### Crystals of space group Amm2: density and volume per atom

Calculated with PBEsol in VASP, the density and volume per atom of 12 crystals of space group Amm2 are listed here. The mean atomic mass column follows directly from each formula.

| crystal | density (g/cm³) | mean atomic mass (u) | volume per atom (Å³) |
|---|---|---|---|
| Si3GeC4 | 3.966 | 25.62 | 10.72 |
| MgGeO2 | 4.630 | 32.23 | 11.56 |
| Sr2ScTaO6 | 6.246 | 49.71 | 13.22 |
| ZrTi3O8 | 4.662 | 30.23 | 10.77 |
| La3Ga2InPt3 | 10.682 | 139.58 | 21.70 |
| V2Mo2Si5Ge3 | 6.661 | 54.34 | 13.55 |
| GaCuS2 | 4.442 | 49.35 | 18.45 |
| Ti3Co2NiSi3 | 5.904 | 44.93 | 12.64 |
| Rb3KHg2O4 | 5.392 | 76.07 | 23.43 |
| AlIn2BSb2As2 | 5.364 | 82.60 | 25.57 |
| ZrTeS5 | 3.079 | 54.16 | 29.21 |
| Ni3PdIr2Si3 | 11.383 | 83.47 | 12.18 |

Volume per atom ranges from 10.72 Å³ for Si3GeC4 to 29.21 Å³ for ZrTeS5. Volume per atom and mean atomic mass tend to rise together in this table. An exception is GaCuS2. Its volume per atom, 18.45 Å³, is larger than that of Ni3PdIr2Si3, 12.18 Å³, but its mean atomic mass, 49.35 u, is lower than the 83.47 u of Ni3PdIr2Si3. ZrTeS5 and La3Ga2InPt3 are also an exception: ZrTeS5 has the larger volume per atom (29.21 Å³ against 21.70 Å³), yet its mean atomic mass is lower (54.16 u against 139.58 u).